This table collects distance to the site's neighbours, maximum atomic spin moment, substitution energy and maximum gap near the Fermi level for 6 point defects in crystals that contain potassium, each calculated with PBEsol in VASP.

```
crystal,crystal structure,defect,mean distance to neighbours (Å),max. spin moment of an atom (μB),substitution energy (eV),max. gap near the Fermi level (eV)
KMnF3,cubic perovskite,"Ni-doped, cell of 40 atoms",2.043,4.466,1.565,1.083
KMgF3,cubic perovskite,"Hg-doped, cell of 35 atoms",2.844,0.491,4.764,4.647
KZn2BCl2O3,R32,"Se-doped, cell of 36 atoms",2.332,0.489,3.138,2.970
KS,P-62m,"N-doped, cell of 36 atoms",1.676,0.407,3.275,0.645
K2PdCl4,P4/mmm,"Sb-doped, cell of 28 atoms",2.632,0.314,0.218,1.671
K3BiO3,P2_13,"Pb-doped, cell of 28 atoms",2.111,0.186,1.522,2.539
```

The maximum gap near the Fermi level is largest for Hg-doped KMgF3 and smallest for N-doped KS, at 4.647 eV and 0.645 eV respectively. As a rule, the entries with a larger distance to the site's neighbours are also those with a larger maximum gap near the Fermi level. The trend does not hold for Sb-doped K2PdCl4 and Se-doped KZn2BCl2O3. Although the distance to the site's neighbours of Sb-doped K2PdCl4 is larger (2.632 Å versus 2.332 Å), its maximum gap near the Fermi level is smaller (1.671 eV versus 2.970 eV).

The defects are neutral, and their energies are for atoms exchanged with the pure elements.